On the transverse speed of sound, volume per atom and density of crystals of four elements

For 9 crystals of four elements, the transverse speed of sound, volume per atom and density were computed with UPET 0.3.1 using PET-OMat-S. The values are collected in the table below. As for the mean atomic mass, it follows from the formula alone and is not a product of the calculations.

```
crystal      structure  transverse speed of sound (km/s)  volume per atom (Å³)  density (g/cm³)  mean atomic mass (u)
Eu2MnCrSb4        Imm2                               2.0                  26.3              7.1                112.24
ZnIn2Te2Se2       Fmm2                               1.7                  32.0              5.2                101.17
GaAgHg2S4        I-42m                               1.7                  24.5              6.0                 88.38
TaNb3P3N            Pm                               3.8                  14.9              7.9                 70.82
TaVCN           P4/mmm                               4.0                  10.2             10.5                 64.48
HfTi2Ni2Si3         Pm                               2.7                  14.7              6.7                 59.48
Al4Co4NiRu      P4/mmm                               3.7                  11.9              7.0                 50.34
LaYNi2C4          Pmm2                               3.4                  13.1              6.2                 49.16
BaZrAl2O6       P4/mmm                               4.4                  10.8              5.8                 37.85
```

- A close match in volume per atom does not guarantee a similar transverse speed of sound. For TaNb3P3N and HfTi2Ni2Si3, the volume per atom is 14.9 Å³ and 14.7 Å³, whereas the transverse speed of sound is 3.8 km/s and 2.7 km/s.
- Crystals with a larger volume per atom tend to have a lower transverse speed of sound.
- A comparison of TaNb3P3N with LaYNi2C4 runs the other way. With 14.9 Å³ against 13.1 Å³, the volume per atom of TaNb3P3N is larger, while its transverse speed of sound, 3.8 km/s against 3.4 km/s, is higher.